# Calculated minimum direct gap and formation energy for crystals of space group Cmc2_1

The minimum direct gap and formation energy of 14 crystals of space group Cmc2_1 were calculated with r2SCAN, using GPAW 26.7.0, and are collected in the table. The mean atomic mass follows from the formula alone and was not calculated.

```
crystal,minimum direct gap (eV),mean atomic mass (u),formation energy (eV/atom)
HfGeTe4,0.7,127,-0.54
ZrGeTe4,0.7,112,-0.61
Zn3Te2S,2.1,81,-0.69
Mg2PbSe2S,2.8,74,-1.16
Mg2HgSe2S,2.1,73,-1.10
RbKSe3,1.1,72,-0.96
In4CO4,1.4,59,-1.08
Mg2CdSe2S,2.7,59,-1.28
Zn2CdS3,2.3,57,-0.94
Mg2ZnSe2S,3.2,51,-1.31
RbKS3,1.7,44,-0.99
Zn3SO2,1.8,43,-1.38
B3SbP2,0.7,36,-0.11
B3P2N,1.1,18,-0.34
```

Along Mg2ZnSe2S 3.2 eV, Mg2CdSe2S 2.7 eV, Mg2HgSe2S 2.1 eV, where one element descends its group in the periodic table, every step lowers the minimum direct gap. A larger minimum direct gap generally goes with a lower formation energy in this set. Comparing Zn3Te2S with In4CO4 gives a counterexample. The minimum direct gap of Zn3Te2S (2.1 eV) exceeds that of In4CO4 (1.4 eV), while the formation energy of Zn3Te2S (-0.69 eV/atom) is higher than that of In4CO4 (-1.08 eV/atom). A similar departure occurs for Mg2PbSe2S and Zn3SO2. Although Mg2PbSe2S has the larger minimum direct gap (2.8 eV, compared with 1.8 eV for Zn3SO2), the formation energy of Mg2PbSe2S is higher, at -1.16 eV/atom against -1.38 eV/atom. The 8 crystals that contain sulfur have a mean minimum direct gap of 2.3 eV, the others one of 0.9 eV. The calculations say nothing about whether all of these crystals can be made, and some of them exist only on paper.